Crystals of space group Cc that contain phosphorus: formation energy, volume per atom and density

The values in this table are formation energy, volume per atom and density for 10 crystals of space group Cc that contain phosphorus, calculated in MACE at the MACE-MPA-0+D3(BJ) level.

```json
[
  {"crystal": "GaP3O9", "formation energy (eV/atom)": -2.304, "volume per atom (Å³)": 12.18, "density (g/cm³)": 3.22},
  {"crystal": "InP3O9", "formation energy (eV/atom)": -2.278, "volume per atom (Å³)": 13.44, "density (g/cm³)": 3.34},
  {"crystal": "Al3AsP2", "formation energy (eV/atom)": -0.533, "volume per atom (Å³)": 20.93, "density (g/cm³)": 2.88},
  {"crystal": "Ga3AsP2", "formation energy (eV/atom)": -0.387, "volume per atom (Å³)": 21.07, "density (g/cm³)": 4.54},
  {"crystal": "Al3SbP2", "formation energy (eV/atom)": -0.385, "volume per atom (Å³)": 22.60, "density (g/cm³)": 3.24},
  {"crystal": "AlIn2P3", "formation energy (eV/atom)": -0.312, "volume per atom (Å³)": 23.85, "density (g/cm³)": 4.06},
  {"crystal": "In3AsP2", "formation energy (eV/atom)": -0.185, "volume per atom (Å³)": 26.75, "density (g/cm³)": 4.98},
  {"crystal": "ZnSnAsP", "formation energy (eV/atom)": -0.162, "volume per atom (Å³)": 23.85, "density (g/cm³)": 5.05},
  {"crystal": "In3SbP2", "formation energy (eV/atom)": -0.122, "volume per atom (Å³)": 28.29, "density (g/cm³)": 5.17},
  {"crystal": "B3SbP2", "formation energy (eV/atom)": -0.049, "volume per atom (Å³)": 13.43, "density (g/cm³)": 4.45}
]
```

At the top end of the formation energy column sits B3SbP2 with -0.049 eV/atom. At the bottom end sits GaP3O9 with -2.304 eV/atom. On the whole, the formation energy rises along with the density: where the density is higher, the formation energy is usually higher too.

An example that does not fit is Ga3AsP2 against AlIn2P3: 4.54 g/cm³ against 4.06 g/cm³ in density, but -0.387 eV/atom against -0.312 eV/atom in formation energy, so the formation energy of Ga3AsP2 is lower. Compare GaP3O9 with Al3SbP2: the density is 3.22 g/cm³ versus 3.24 g/cm³, nearly equal, but the formation energy is -2.304 eV/atom versus -0.385 eV/atom. In Al3AsP2 -0.533 eV/atom, Ga3AsP2 -0.387 eV/atom, In3AsP2 -0.185 eV/atom, where only one element moves down its group, the formation energy goes up at each step.